### Table of density, lattice parameter b and mean nearest-neighbour distance for crystals of space group Cmce that contain germanium

For 6 crystals of space group Cmce that contain germanium, we calculated the density, lattice parameter b and mean nearest-neighbour distance with r2SCAN, using VASP. The results are collected in the table below. Keep in mind that the mean atomic mass comes from the formula alone, not from the calculations.

```
crystal  density (g/cm³)   b (Å)  mean nearest-neighbour distance (Å)  mean atomic mass (u)
GeO                4.781  4.8024                                 1.93                  44.3
NiGe2              7.617  5.7359                                 2.48                  68.0
CoGe2              7.995  5.5995                                 2.45                  68.1
PdGe2              8.016  5.9985                                 2.58                  83.9
RuGe2              8.437  5.7240                                 2.53                  82.1
PtGe2             10.778  6.0152                                 2.58                 113.4
```

The largest lattice parameter b belongs to PtGe2, at 6.0152 Å. The smallest belongs to GeO, at 4.8024 Å. The mean nearest-neighbour distance and the lattice parameter b broadly follow each other in this table: where one is larger, the other is mostly larger.

Compare RuGe2 and NiGe2: RuGe2 has a larger mean nearest-neighbour distance, 2.53 Å against 2.48 Å, and still its lattice parameter b of 5.7240 Å is smaller than the 5.7359 Å of NiGe2. The series NiGe2 5.7359 Å, PdGe2 5.9985 Å, PtGe2 6.0152 Å replaces one element by the next heavier member of its group, and the lattice parameter b grows each time.